# Width of the top valence band and lattice parameter a of crystals of space group P4/nmm

The values of width of the top valence band and lattice parameter a below were calculated, not measured. They cover 7 crystals of space group P4/nmm and were obtained with PBEsol in the unnamed code. The mean atomic mass is not a result of the calculations. It follows from the formula.

```
crystal  top valence band width (eV)  a (Å)  mean atomic mass (u)
PbO                             1.71  3.970                 111.6
BiOF                            1.04  3.737                  81.3
LaAgSO                          1.42  4.031                  73.7
BaCuSF                          1.20  4.035                  63.0
WO3                             1.46  5.315                  58.0
YOF                             1.03  3.811                  41.3
BeS                             2.63  3.452                  20.5
```

BeS has the largest width of the top valence band in the table, at 2.63 eV. YOF has the smallest, at 1.03 eV. In these data, the mean atomic mass does not follow the width of the top valence band in any clear way. BiOF and YOF have nearly the same width of the top valence band, 1.04 eV and 1.03 eV. Their mean atomic mass differs clearly: 81.3 u against 41.3 u.